# The maximum atomic spin moment and lattice parameter b of crystals of space group Pm that contain platinum

The table lists the maximum atomic spin moment and lattice parameter b of 7 crystals of space group Pm that contain platinum. All values were calculated with PBEsol in Quantum ESPRESSO 7.5.

| crystal | max. spin moment of an atom (μB) | b (Å) |
|---|---|---|
| NiPt2RuSi4 | 0.2 | 3.3258 |
| Fe2NiPtB4 | 0.4 | 3.1124 |
| MnAl5Co2NiPt | 1.1 | 2.8596 |
| V2CoPtSi4 | 0.3 | 2.8056 |
| MnFe5Co2NiPt | 2.8 | 2.7804 |
| MnFe3NiPt | 2.6 | 2.7099 |
| Co2Pd5Pt | 2.1 | 2.7020 |

In most cases, a larger maximum atomic spin moment goes with a smaller lattice parameter b. Compare MnFe5Co2NiPt with Co2Pd5Pt. The maximum atomic spin moment is larger for MnFe5Co2NiPt (2.8 μB) than for Co2Pd5Pt (2.1 μB). Still, the lattice parameter b of MnFe5Co2NiPt is larger, at 2.7804 Å against 2.7020 Å. The lattice parameter b of NiPt2RuSi4 is 3.3258 Å, the largest in the table. The lattice parameter b of Co2Pd5Pt is 2.7020 Å, the smallest.